Calculations with PBE in VASP give the elastic constant C44, elastic constant C33, mean nearest-neighbour distance and minimum direct gap of the 18 crystals of space group I-42d collected in the table.

| crystal | C44 (GPa) | C33 (GPa) | mean nearest-neighbour distance (Å) | minimum direct gap (eV) |
|---|---|---|---|---|
| Si2PbN4 | 120.9 | 181 | 1.81 | 0.986 |
| SiSnC2 | 166.8 | 273 | 1.98 | 1.312 |
| SiPbC2 | 143.9 | 237 | 2.01 | 1.480 |
| LiBS2 | 58.6 | 85 | 2.06 | 2.508 |
| MgSnN2 | 94.4 | 166 | 2.10 | 0.975 |
| SiS2 | 28.7 | 47 | 2.15 | 3.320 |
| ZnBeS2 | 60.5 | 118 | 2.18 | 3.223 |
| BeSiAs2 | 69.8 | 135 | 2.30 | 1.067 |
| ZnCl2 | 8.0 | 17 | 2.30 | 4.093 |
| MgCl2 | 3.6 | 9 | 2.36 | 5.463 |
| CdZnS2 | 34.1 | 77 | 2.42 | 1.415 |
| LiInS2 | 25.7 | 55 | 2.46 | 2.167 |
| CdCl2 | 3.9 | 10 | 2.51 | 3.353 |
| ZnCdSe2 | 28.2 | 65 | 2.54 | 0.746 |
| SnSe2 | 9.3 | 21 | 2.58 | 1.304 |
| LiInSe2 | 20.6 | 46 | 2.59 | 1.571 |
| ZnCdTe2 | 23.4 | 53 | 2.73 | 0.781 |
| LiInTe2 | 15.2 | 36 | 2.79 | 1.386 |

Crystals with a higher elastic constant C33 mostly have a higher elastic constant C44 as well. Compare LiInS2 with SiS2. The elastic constant C33 of LiInS2 is 55 GPa, that of SiS2 47 GPa, and yet the elastic constant C44 of LiInS2 (25.7 GPa) is lower than that of SiS2 (28.7 GPa).